Maximum atomic spin moment and formation energy for a set of crystals of space group Immm

For 8 crystals of space group Immm, the table shows the maximum atomic spin moment and formation energy. These were obtained from PBE+U calculations in VASP 6.6.1. The column with the mean atomic mass is not a computed result. It is derived from the formula.

```
crystal	max. spin moment of an atom (μB)	mean atomic mass (u)	formation energy (eV/atom)
Ba2GdInTl10	7.0	185.0	-0.20
EuFe6Re6	6.6	123.4	0.16
Ba3Mn2O5	4.3	60.2	-2.46
Sr3Mn2O5	4.3	45.3	-2.54
Zn2Ni11O13	1.8	37.9	-1.29
V4Cu3AgO12	1.1	34.7	-1.76
MgNi2O3	1.8	31.6	-1.86
Ca3Mn2O5	4.0	31.0	-2.60
```

In most cases, a higher mean atomic mass goes with a larger maximum atomic spin moment. V4Cu3AgO12 and Ca3Mn2O5 go against this tendency. The mean atomic mass of V4Cu3AgO12 is higher, 34.7 u against 31.0 u. Yet its maximum atomic spin moment is smaller, 1.1 μB against 4.0 μB. The maximum atomic spin moment of Ba2GdInTl10 is 7.0 μB, the largest in the table. The maximum atomic spin moment of V4Cu3AgO12 is 1.1 μB, the smallest.